## Minimum direct gap, density and volume per atom, crystals that contain indium

Listed below are 8 crystals that contain indium. Their minimum direct gap, density and volume per atom were calculated in the unnamed code with PBE+D3(BJ)-ATM.

```
crystal,structure,minimum direct gap (eV),density (g/cm³),volume per atom (Å³)
AlGaIn2O6,P-6m2,2.065,6.1,11.44
Al2GaInN4,P-6m2,1.701,5.2,11.68
ScInN2,P4/mmm,0.866,6.5,12.05
Sc3InN4,P-6m2,1.306,4.6,13.65
Y2InN3,P-3m1,1.996,6.7,13.86
AlGaIn2S6,P-6m2,0.380,4.1,20.85
GaInSeS,P3m1,0.530,4.8,25.37
In2SeS,P-3m1,0.555,5.0,28.06
```

Crystals with a larger volume per atom mostly have a smaller minimum direct gap. For Y2InN3 the volume per atom is larger than for ScInN2 (13.86 Å³, 12.05 Å³), but the minimum direct gap is larger (1.996 eV, 0.866 eV). 3 crystals contain sulfur. Their mean minimum direct gap is 0.488 eV, that of the others 1.587 eV.

Whether each of these crystals can be made is not shown by such calculations, and some are known only on paper.